Elastic constant C11, elastic constant C13 and minimum optical phonon frequency for a set of crystals of space group R3m

This section reports elastic constant C11, elastic constant C13 and minimum optical phonon frequency of 9 crystals of space group R3m, computed with MACE-MPA-0 in MACE 0.3.16.

```
crystal      C11 (GPa)  C13 (GPa)  min. optical phonon at Γ (cm⁻¹)
AlB3P2N2        277.84      93.37                              133
VGaC2           271.47      98.50                              128
ZnGaIn3CdO8     210.15      88.49                               79
ZnAlPSe         125.33      41.97                               77
Zn4CdS5         101.88      38.72                               38
Si4Ge7Sn3       103.79      40.99                               29
Si2GeSn2         73.46      44.14                               29
Al7GaAg4        102.48      52.19                               28
Ga2In2Sb3N       76.01      33.49                               28
```

Crystals with a higher elastic constant C11 tend to have a higher minimum optical phonon frequency as well, though not in every case. The tendency does not hold for Al7GaAg4 compared with Si2GeSn2. With a higher elastic constant C11 (102.48 GPa, against 73.46 GPa for Si2GeSn2), Al7GaAg4 has a lower minimum optical phonon frequency, 28 cm⁻¹ against 29 cm⁻¹.